## Formation energy, density and mean nearest-neighbour distance in crystals that contain silicon

For 13 crystals that contain silicon, the formation energy, density and mean nearest-neighbour distance given below were calculated with PET-OMat-S using UPET. The column for mean atomic mass reflects the formula alone, not the calculations.

```
crystal	structure	mean atomic mass (u)	formation energy (eV/atom)	density (g/cm³)	mean nearest-neighbour distance (Å)
Si7C	P3m1	26.1	0.223	2.4	2.1906
Cu2SiP2Cl2	Fmm2	41.1	-0.306	2.9	2.1526
Si5Sn3	P-43m	62.1	0.148	4.0	2.4918
Sc2MnSiN4	P-6m2	28.6	-0.841	4.1	1.9951
TiCoSi	Pnma	45.0	-0.818	5.7	2.3899
ZrSiGe	C2/c	64.0	-0.550	6.1	2.7029
MoSiGe	Fdd2	65.6	-0.201	7.5	2.5772
Co3SiGe	Cmcm	55.5	-0.210	7.7	2.3160
ZrHf2NbSi4	Pmmm	81.7	-0.447	7.8	2.6785
Ni3Si	Cu3Au type	51.0	-0.448	7.9	2.4748
HfV2Si	Heusler	77.1	-0.122	8.7	2.6776
TbIrSi2	Immm	101.8	-0.947	9.4	2.5543
HfIrSi2	Pmn2_1	106.7	-0.660	11.6	2.5612
```

In most cases the mean atomic mass is higher where the mean nearest-neighbour distance is larger. Although the mean nearest-neighbour distance of ZrSiGe is larger than that of TbIrSi2 (2.7029 Å against 2.5543 Å), its mean atomic mass is lower (64.0 u against 101.8 u). The calculations do not establish whether all of these crystals can be made, and some of them exist only on paper.